**Calculated band gaps of crystals of space group I-42d**

The table below gives the band gaps of 14 crystals of space group I-42d, as calculated with r2SCAN in VASP 6.6.1. All structures used here had first been relaxed with PBE. The column with the mean atomic mass is given by the formula alone and is not a calculated result.

```
crystal  mean atomic mass (u)  band gap (eV)
Ga2BiSb                117.55           0.00
InCuTe2                108.39           0.30
LiInTe2                 94.24           1.82
CuPbP2                  83.17           0.00
CdSiAs2                 72.58           0.83
CuInS2                  60.62           0.26
MnCdS2                  57.87           2.10
MgHfN2                  57.70           2.93
Si3Sn                   50.74           0.00
SnO2                    50.24           2.75
LiAgF2                  38.20           1.72
GeSiC2                  31.18           1.86
LiAlS2                  24.51           4.05
SiO2                    20.03           6.34
```

A clear difference in band gap (0.00 eV against 2.75 eV) is found between Si3Sn and SnO2, even though their mean atomic masses (50.74 u and 50.24 u) are close. Where the mean atomic mass is higher, the band gap is mostly smaller. This does not hold for LiInTe2 and Si3Sn. The mean atomic mass of LiInTe2 is higher (94.24 u against 50.74 u), but its band gap is larger, at 1.82 eV against 0.00 eV. Averaged over the 3 crystals that contain copper, the band gap comes to 0.19 eV. The other crystals give a mean of 2.22 eV.